The numbers in this table are calculated, not measured: effective electron mass and density for 6 crystals that contain copper, from SCAN+rVV10 runs in VASP 6.6.1.

```
crystal      structure  electron mass (mₑ)  density (g/cm³)
CuAu2PS4           I-4                0.13            6.744
CuAg2PS4           I-4                0.23            4.687
Al3CuAs2Te2      P-4m2                0.38            4.626
Al3CuP2Te2       P-4m2                0.40            4.107
Al3CuP2Se2       P-4m2                0.40            3.637
Na2CuPS4           I-4                2.01            2.755
```

Roughly speaking, effective electron mass runs against density: a higher density mostly goes with a smaller effective electron mass. Of all crystals in the table, CuAu2PS4 has the highest density (6.744 g/cm³) and Na2CuPS4 the lowest density (2.755 g/cm³).